Table of mean nearest-neighbour distance, band gap and formation energy for crystals that contain potassium

Calculated values only: mean nearest-neighbour distance, band gap and formation energy of 14 crystals that contain potassium, obtained with Quantum ESPRESSO at the PBEsol level. The mean atomic mass is not a calculated result. It follows directly from the formula. With PBEsol, calculated band gaps usually come out smaller than measured values.

| crystal | structure | mean nearest-neighbour distance (Å) | band gap (eV) | mean atomic mass (u) | formation energy (eV/atom) |
|---|---|---|---|---|---|
| CsK3Ag4F12 | P422 | 2.324 | 0.000 | 45.48 | -1.85 |
| KTlSeO | Pmm2 | 2.413 | 0.000 | 84.61 | -0.71 |
| KBi2 | cubic Laves | 3.534 | 0.000 | 152.35 | -0.30 |
| KScPb2O6 | Amm2 | 2.172 | 0.000 | 59.44 | -1.45 |
| KInSe2 | I-42d | 2.748 | 1.318 | 77.97 | -0.85 |
| KNaNb2O6 | Pmma | 2.140 | 1.574 | 34.39 | -2.58 |
| KScTi2O6 | I-42m | 2.036 | 2.092 | 27.58 | -2.98 |
| K3TaNb2B2O12 | Amm2 | 1.840 | 2.261 | 34.88 | -2.64 |
| K4Na2MnCl8 | I4/mmm | 2.780 | 2.469 | 36.06 | -1.76 |
| K4Li4Te3S | I4mm | 2.878 | 2.480 | 49.92 | -1.10 |
| KSrSiO3F | P-6m2 | 1.960 | 2.961 | 31.69 | -2.69 |
| K6ZnCdH10 | I-42m | 2.148 | 3.436 | 23.47 | -0.23 |
| KLaHf2O6 | Amm2 | 2.173 | 3.531 | 63.10 | -3.36 |
| CsKGeF6 | P3m1 | 2.053 | 6.029 | 39.85 | -2.78 |

Between K3TaNb2B2O12 (1.840 Å) and KBi2 (3.534 Å) lies the whole spread of mean nearest-neighbour distance in this table. The mean nearest-neighbour distance mostly follows the mean atomic mass: the higher the one, the larger the other, with some exceptions. Compare KScPb2O6 with K4Na2MnCl8. The mean atomic mass of KScPb2O6 is 59.44 u, that of K4Na2MnCl8 36.06 u, and yet the mean nearest-neighbour distance of KScPb2O6 (2.172 Å) is smaller than that of K4Na2MnCl8 (2.780 Å). Here too the tendency breaks down. With 34.88 u, K3TaNb2B2O12 has a higher mean atomic mass than K6ZnCdH10 (23.47 u). Its mean nearest-neighbour distance of 1.840 Å is nonetheless smaller than the 2.148 Å found for K6ZnCdH10.